The Young's modulus, elastic constant C13 and mean nearest-neighbour distance reported here for 13 crystals of space group I-4m2 are calculated values. They were obtained with UPET, using PET-OMat-S.

```json
[
  {"crystal": "Si2SnC3", "Young's modulus (GPa)": 321.7, "C13 (GPa)": 109.7, "mean nearest-neighbour distance (Å)": 1.958},
  {"crystal": "CaMgTa2N4", "Young's modulus (GPa)": 341.9, "C13 (GPa)": 91.8, "mean nearest-neighbour distance (Å)": 2.208},
  {"crystal": "Al2In3P5", "Young's modulus (GPa)": 94.2, "C13 (GPa)": 51.1, "mean nearest-neighbour distance (Å)": 2.483},
  {"crystal": "CoNi2Cu", "Young's modulus (GPa)": 202.9, "C13 (GPa)": 152.7, "mean nearest-neighbour distance (Å)": 2.484},
  {"crystal": "Ga2InAs3", "Young's modulus (GPa)": 78.6, "C13 (GPa)": 40.6, "mean nearest-neighbour distance (Å)": 2.534},
  {"crystal": "Mg5TeSe2S2", "Young's modulus (GPa)": 41.6, "C13 (GPa)": 39.7, "mean nearest-neighbour distance (Å)": 2.564},
  {"crystal": "Ge4Sn", "Young's modulus (GPa)": 82.5, "C13 (GPa)": 35.3, "mean nearest-neighbour distance (Å)": 2.565},
  {"crystal": "BaCoNiAs2", "Young's modulus (GPa)": 72.1, "C13 (GPa)": 52.1, "mean nearest-neighbour distance (Å)": 2.566},
  {"crystal": "GaIn2SbAs2", "Young's modulus (GPa)": 59.7, "C13 (GPa)": 36.9, "mean nearest-neighbour distance (Å)": 2.647},
  {"crystal": "Hg5TeSe2S2", "Young's modulus (GPa)": 37.9, "C13 (GPa)": 37.1, "mean nearest-neighbour distance (Å)": 2.682},
  {"crystal": "Hg5TeSe4", "Young's modulus (GPa)": 38.5, "C13 (GPa)": 33.3, "mean nearest-neighbour distance (Å)": 2.738},
  {"crystal": "Ge3SnPb2", "Young's modulus (GPa)": 55.3, "C13 (GPa)": 31.0, "mean nearest-neighbour distance (Å)": 2.746},
  {"crystal": "NbGa2Ru", "Young's modulus (GPa)": 86.1, "C13 (GPa)": 133.3, "mean nearest-neighbour distance (Å)": 2.761}
]
```

The elastic constant C13 is highest for CoNi2Cu (152.7 GPa) and lowest for Ge3SnPb2 (31.0 GPa). Where the elastic constant C13 is higher, the Young's modulus is mostly higher too.

Counter to this tendency, the Young's modulus of Mg5TeSe2S2 (41.6 GPa) is lower than that of Ge4Sn (82.5 GPa), even though the elastic constant C13 of Mg5TeSe2S2 is higher (39.7 GPa vs 35.3 GPa). Another deviation is observed for Hg5TeSe2S2 and Ge3SnPb2. The higher elastic constant C13 is obtained for Hg5TeSe2S2 (37.1 GPa, against 31.0 GPa for Ge3SnPb2), but the Young's modulus of Hg5TeSe2S2, 37.9 GPa, is lower than the value of 55.3 GPa obtained for Ge3SnPb2. Averaged over the 3 crystals that contain selenium, the elastic constant C13 is 36.7 GPa. For the other crystals, the average is 73.5 GPa.